This page collects calculated maximum shift of a host atom and outward shift of the neighbours for 9 silicon vacancies. The calculations used PBE in GPAW.

| crystal | crystal structure | defect | max. shift of a host atom (Å) | mean outward shift of neighbours (Å) |
|---|---|---|---|---|
| TaSiAs | P4/nmm | Si vacancy, cell of 23 atoms | 0.087 | 0.0 |
| SiTe2 | – | Si vacancy, sheet, cell of 35 atoms | 0.121 | 0.1 |
| PtSiS | P2_13 | Si vacancy, cell of 23 atoms | 0.217 | 0.0 |
| Si2SnC3 | P3m1 | Si vacancy (site 2 of 2), cell of 23 atoms | 0.374 | 0.3 |
| SiGe3 | P6_3mc | Si vacancy, cell of 31 atoms | 0.484 | -0.1 |
| Si4Ge3C | Pm | Si vacancy (site 1 of 8), cell of 31 atoms | 0.556 | -0.2 |
| SiS2 | I-42d | Si vacancy, cell of 29 atoms | 0.889 | -0.5 |
| Si3GeC2 | C2 | Si vacancy (next to 3 C and 1 Ge), cell of 35 atoms | 1.887 | -0.4 |
| Si6Ge5Sn | P3m1 | Si vacancy (site 2 of 6), cell of 35 atoms | 2.020 | -0.5 |

- The largest maximum shift of a host atom in the table belongs to the Si vacancy in Si6Ge5Sn, at 2.020 Å. The smallest belongs to the Si vacancy in TaSiAs, at 0.087 Å.
- Crystals with a larger outward shift of the neighbours mostly have a smaller maximum shift of a host atom.
- The Si vacancy in Si2SnC3 breaks the pattern when set beside the Si vacancy in TaSiAs. Its outward shift of the neighbours is larger (0.3 Å against 0.0 Å). Its maximum shift of a host atom, however, is larger (0.374 Å against 0.087 Å).
- The mean maximum shift of a host atom is 1.237 Å for the 4 crystals that contain germanium. It is 0.338 Å for all other entries.